# Mean nearest-neighbour distance and effective electron mass for a set of crystals of three elements

The table below gives mean nearest-neighbour distance and effective electron mass for 11 crystals of three elements, calculated with PBE using GPAW.

```json
[
  {"crystal": "BaSrCl4", "structure": "Pmmn", "mean nearest-neighbour distance (Å)": 3.07, "electron mass (mₑ)": 0.40},
  {"crystal": "Al2InSb3", "structure": "P3m1", "mean nearest-neighbour distance (Å)": 2.71, "electron mass (mₑ)": 0.04},
  {"crystal": "Hf4SeS7", "structure": "R3m", "mean nearest-neighbour distance (Å)": 2.57, "electron mass (mₑ)": 0.31},
  {"crystal": "AlGa3P4", "structure": "P-43m", "mean nearest-neighbour distance (Å)": 2.39, "electron mass (mₑ)": 0.19},
  {"crystal": "Ge4Se5S3", "structure": "C2", "mean nearest-neighbour distance (Å)": 2.32, "electron mass (mₑ)": 1.69},
  {"crystal": "ZrSiO4", "structure": "P321", "mean nearest-neighbour distance (Å)": 1.77, "electron mass (mₑ)": 0.72},
  {"crystal": "SnSiO4", "structure": "P-3m1", "mean nearest-neighbour distance (Å)": 1.74, "electron mass (mₑ)": 0.43},
  {"crystal": "Al3GaH12", "structure": "R-3m", "mean nearest-neighbour distance (Å)": 1.73, "electron mass (mₑ)": 0.44},
  {"crystal": "AlAsO4", "structure": "P3_121", "mean nearest-neighbour distance (Å)": 1.72, "electron mass (mₑ)": 0.53},
  {"crystal": "Na2CO3", "structure": "P6_3/mmc", "mean nearest-neighbour distance (Å)": 1.70, "electron mass (mₑ)": 0.61},
  {"crystal": "MgCO3", "structure": "R-3c", "mean nearest-neighbour distance (Å)": 1.46, "electron mass (mₑ)": 1.17}
]
```

The effective electron mass and the mean nearest-neighbour distance mostly move in opposite directions: a larger effective electron mass usually comes with a smaller mean nearest-neighbour distance. Ge4Se5S3 and AlAsO4 go against this tendency. Ge4Se5S3 has the larger effective electron mass of the two (1.69 mₑ against 0.53 mₑ), yet its mean nearest-neighbour distance (2.32 Å) is larger than that of AlAsO4 (1.72 Å). Ge4Se5S3 has the largest effective electron mass in the table, at 1.69 mₑ. The smallest effective electron mass belongs to Al2InSb3, at 0.04 mₑ.